# A table of maximum shift of a host atom, outward shift of the neighbours and maximum gap near the Fermi level for zirconium vacancies

Here we look at 17 zirconium vacancies. For each of them the table gives the maximum shift of a host atom, outward shift of the neighbours and maximum gap near the Fermi level, calculated with r2SCAN in VASP.

```
crystal     crystal structure                                      defect  max. shift of a host atom (Å)  mean outward shift of neighbours (Å)  max. gap near the Fermi level (eV)
Li2ZrTeO6                  R3                Zr vacancy, cell of 39 atoms                           2.44                                  0.05                                2.22
Cs2ZrI3Br3                R3m                Zr vacancy, cell of 35 atoms                           1.75                                 -0.07                                0.68
ZrSe2                  P2_1/c                Zr vacancy, cell of 23 atoms                           0.85                                  0.11                                0.78
Zr3N4                   I-43d                Zr vacancy, cell of 27 atoms                           0.82                                  0.45                                1.59
ZrSiO4                 I4_1/a                Zr vacancy, cell of 23 atoms                           0.59                                  0.21                                3.00
Zr2SiGeO8                 I-4  Zr vacancy (site 2 of 2), cell of 23 atoms                           0.50                                  0.20                                2.79
Zr2HfTiO8                 I-4  Zr vacancy (4-fold site), cell of 23 atoms                           0.48                                  0.38                                2.62
Zr3TiO8                 I-42m  Zr vacancy (8-fold site), cell of 23 atoms                           0.47                                  0.21                                2.34
ZrO2                 P4_2/nmc                Zr vacancy, cell of 23 atoms                           0.29                                  0.02                                2.63
Zr3HfO8                  Pmm2  Zr vacancy (site 1 of 2), cell of 23 atoms                           0.28                                  0.21                                4.52
Zr3SiO8                 P-43m                Zr vacancy, cell of 47 atoms                           0.28                                 -0.02                                3.06
ZrHfO4                  P-4m2                Zr vacancy, cell of 47 atoms                           0.23                                  0.03                                3.24
ScZrAgSe4                Imma                Zr vacancy, cell of 27 atoms                           0.23                                  0.02                                0.49
ZrSeO                  P4/nmm                Zr vacancy, cell of 23 atoms                           0.22                                  0.22                                1.56
ScZrAgS4                 Imma                Zr vacancy, cell of 27 atoms                           0.19                                  0.06                                0.87
ZrSO                   P4/nmm                Zr vacancy, cell of 23 atoms                           0.18                                  0.18                                1.85
Zr3Sn3N8                 R-3m  Zr vacancy (6-fold site), cell of 27 atoms                           0.13                                  0.13                                1.81
```

The maximum shift of a host atom ranges from 0.13 Å for the Zr vacancy in Zr3Sn3N8 to 2.44 Å for the Zr vacancy in Li2ZrTeO6. Knowing the maximum gap near the Fermi level of a crystal here tells us little about its maximum shift of a host atom.